### Calculated effective hole mass, band gap and effective electron mass for crystals of space group P3m1

Listed below are 6 crystals of space group P3m1 together with their effective hole mass, band gap and effective electron mass. The values come from LDA calculations performed in FLEUR. All calculations start from structures relaxed with rev-vdW-DF2. The mean atomic mass given in the table is derived from the composition alone.

```
crystal     hole mass (mₑ)  mean atomic mass (u)  band gap (eV)  electron mass (mₑ)
Ca3SnBr8             2.661                  73.2          2.175                0.48
CdPb2I6              0.820                 143.1          1.796                0.60
WMoSe3S              0.926                  91.5          0.781                0.52
PtSnS4               1.037                  73.7          0.593                0.53
HfSn2SeS5            0.543                  72.8          0.500                0.46
GeBi3SbTe7           0.081                 142.9          0.306                0.10
```

Crystals with a larger effective hole mass tend to have a larger band gap as well, although the trend is not without exceptions. PtSnS4 and CdPb2I6 run counter to this tendency. PtSnS4 has the larger effective hole mass of the two, 1.037 mₑ against 0.820 mₑ, but a smaller band gap, 0.593 eV against 1.796 eV. The band gap is largest for Ca3SnBr8 and smallest for GeBi3SbTe7, with values of 2.175 eV and 0.306 eV respectively.